Calculated density and mean nearest-neighbour distance for crystals of four elements

We calculated density and mean nearest-neighbour distance for 11 crystals of four elements. The runs used r2SCAN in the unnamed code. Results are in the table. The mean atomic mass is not a calculated result. It follows from the formula.

```
crystal     structure  density (g/cm³)  mean atomic mass (u)  mean nearest-neighbour distance (Å)
Li2CdSiSe4        I-4            4.015                 58.78                                 2.40
B4SbAsP2           Cm            4.577                 37.73                                 2.01
Cs2InAuBr6      Fm-3m            5.196                105.70                                 2.97
MgHgTeSe          R3m            5.783                107.87                                 2.69
KLaRuO4          I4mm            6.024                 49.01                                 2.10
BaSrCd4Sb4       P2/m            6.065                116.16                                 3.00
HfTi2SnO8         I-4            6.780                 43.41                                 1.89
Ti2TaC2N        P-3m1            8.482                 52.45                                 2.16
W2MoSi5Ge          Cm            9.133                 75.19                                 2.59
TiNb3Ru5W          Pm           10.994                101.58                                 2.61
ZrHfTaN3         P3m1           11.954                 82.11                                 2.23
```

There is no clear trend between the density and the mean atomic mass here. The density of KLaRuO4 is 6.024 g/cm³, close to the 6.065 g/cm³ of BaSrCd4Sb4. The mean atomic mass is not close: 49.01 u for KLaRuO4, 116.16 u for BaSrCd4Sb4. ZrHfTaN3 has the highest density in the table, at 11.954 g/cm³. Li2CdSiSe4 has the lowest, at 4.015 g/cm³.